# Data for films that contain titanium: calculated minimum direct gap, electron affinity and ionisation energy

The following data cover 12 films that contain titanium. For each, the table gives the minimum direct gap, electron affinity and ionisation energy, calculated with HSE06 in VASP. Before these calculations, the structures had been relaxed with another method, PBEsol.

| crystal | crystal structure | film | minimum direct gap (eV) | electron affinity (eV) | ionisation energy (eV) |
|---|---|---|---|---|---|
| TiC(110) | zinc blende | 10.0 Å | 1.1 | 3.1 | 4.0 |
| TiSnS4(110) | Imma | 12.5 Å | 1.3 | 5.3 | 6.6 |
| TiSiC2(11-20) | P6_3mc | 8.1 Å | 1.4 | 3.3 | 4.7 |
| TiSiO4(110) | Imm2 | 14.6 Å | 2.0 | 5.2 | 7.1 |
| Ti2SeO3(001) | – | 9 Å, Se at the surface | 2.9 | 4.5 | 7.3 |
| Zr5Ti5Se2O18(100) | – | 10 Å, Se at the surface | 3.5 | 4.2 | 7.7 |
| Hf2Ti2SeO7(100) | – | 8 Å, Se at the surface | 3.9 | 3.9 | 7.8 |
| Hf2Ti2SO7(100) | – | 8 Å, S at the surface | 4.3 | 3.9 | 8.2 |
| KLaTiO4(100) | P4/nmm | 7.6 Å | 4.4 | 1.1 | 5.5 |
| KTi2AlO6(110) | Amm2 | 4.3 Å | 4.9 | 2.5 | 7.4 |
| TiO2(10-11) | P6_222 | 7.8 Å | 5.2 | 3.9 | 9.0 |
| HfTiO4(100) | Pmn2_1 | 7.8 Å | 5.6 | 2.9 | 8.4 |

The ionisation energy and the minimum direct gap tend to go together here. Where the ionisation energy is higher, the minimum direct gap is mostly larger as well. Ti2SeO3(001) and KLaTiO4(100) show an exception. The ionisation energy is higher for Ti2SeO3(001) (7.3 eV, against 5.5 eV for KLaTiO4(100)), yet the minimum direct gap of Ti2SeO3(001) is smaller: 2.9 eV against 4.4 eV. The 9 crystals that contain oxygen have a mean minimum direct gap of 4.1 eV. For the others the mean is 1.3 eV. The ionisation energy hardly differs between Ti2SeO3(001) and KTi2AlO6(110), at 7.3 eV and 7.4 eV. Their minimum direct gaps, 2.9 eV and 4.9 eV, differ clearly. Among these crystals the minimum direct gap is largest for HfTiO4(100) and smallest for TiC(110), with values of 5.6 eV and 1.1 eV.